## Results for crystals that contain hafnium: band gaps

The following table holds calculated values of the band gaps for 7 crystals that contain hafnium. The calculations were done with PBEsol0 in VASP. The calculations were done on structures that had previously been relaxed with r2SCAN. The mean atomic mass is not a result of the calculations but follows directly from the formula.

| crystal | mean atomic mass (u) | band gap (eV) |
|---|---|---|
| HfTiPb2O6 (P4/mmm) | 73.68 | 3.5 |
| MgHfO3 (P4mm) | 50.16 | 4.2 |
| HfTiPb2O6 (P4mm) | 73.68 | 4.4 |
| Ba2HfTiO6 (P4/mmm) | 59.70 | 4.5 |
| Sr3ZrHf2O9 (P4/mmm) | 57.00 | 5.7 |
| HfO2 (fluorite) | 70.16 | 6.1 |
| HfO2 (Pca2_1) | 70.16 | 6.7 |

No clear tendency is found when the band gap is compared with the mean atomic mass in this set. The mean band gap is 4.1 eV among the 3 crystals that contain titanium and 5.7 eV among the others.

These results say nothing about whether each crystal can be made, and some of the crystals exist only on paper.